Defect formation energy and maximum atomic spin moment for a set of tin vacancies

Listed here are 10 tin vacancies together with their defect formation energy and maximum atomic spin moment, each calculated with PBEsol in VASP.

```
crystal    crystal structure                                             defect  defect formation energy (eV)  max. spin moment of an atom (μB)
Fe3Sn                  Fm-3m                       Sn vacancy, cell of 31 atoms                         0.769                             2.638
Sn3PbO4                    –  Sn vacancy (site 1 of 2), sheet, cell of 31 atoms                         3.030                             0.209
SnO2                    I4/m                       Sn vacancy, cell of 35 atoms                         6.941                             0.553
Si3Sn3N8                  C2         Sn vacancy (site 2 of 2), cell of 27 atoms                         7.852                             0.496
Ge3Sn3N8                  Pm         Sn vacancy (site 1 of 3), cell of 27 atoms                         8.350                             0.594
Zn2SnO4               spinel                       Sn vacancy, cell of 27 atoms                         8.794                             0.583
Sn3N4                   P31c         Sn vacancy (site 1 of 2), cell of 27 atoms                         8.941                             0.608
Na4SnO4                  P-1                       Sn vacancy, cell of 35 atoms                        10.519                             0.765
Ba2TiSnO6               Amm2                       Sn vacancy, cell of 39 atoms                        10.540                             0.279
GeSnO4                Pmn2_1                       Sn vacancy, cell of 23 atoms                        11.633                             0.564
```

- For these crystals, knowing the maximum atomic spin moment gives little indication of the defect formation energy.
- The Sn vacancy in Fe3Sn shows the largest maximum atomic spin moment, 2.638 μB, whereas the Sn vacancy in Sn3PbO4 shows the smallest, 0.209 μB.
- The mean maximum atomic spin moment is 0.492 μB among the 6 crystals that contain oxygen and 1.084 μB among those that do not.

The defects are neutral, and their energies refer to atoms exchanged with the pure elements.